Results on electron affinity and band gap for films that contain barium

For 7 films that contain barium, electron affinity and band gap were calculated with VASP at the r2SCAN level, and the results are collected below.

```
crystal          crystal structure    film  electron affinity (eV)  band gap (eV)
BaSrF4(100)                 P4/nmm   4.2 Å                    0.64            6.6
BaZrO3(100)                 I4/mcm   6.0 Å                    0.86            4.1
BaLi2GeS4(100)               I-42m   6.7 Å                    3.25            3.1
BaH2(100)                     Pnma   9.9 Å                    1.73            3.2
BaAgAs(11-20)             P6_3/mmc   6.8 Å                    3.48            0.2
BaZrS3(100)                   Pnma  10.6 Å                    4.72            1.3
Ba2Li2CS(11-20)              P-6m2   6.2 Å                    2.04            0.3
```

Looking across the table, electron affinity tends to fall as band gap rises, although the trend is not strict. Against this trend, BaLi2GeS4(100) has a larger band gap than Ba2Li2CS(11-20) (3.1 eV and 0.3 eV), but its electron affinity of 3.25 eV is larger than the 2.04 eV of Ba2Li2CS(11-20). Ranked by electron affinity, BaZrS3(100) stands at the top with 4.72 eV and BaSrF4(100) at the bottom with 0.64 eV. Of the crystals listed, 3 contain sulfur. Their mean electron affinity is 3.34 eV, while the remaining ones average 1.68 eV.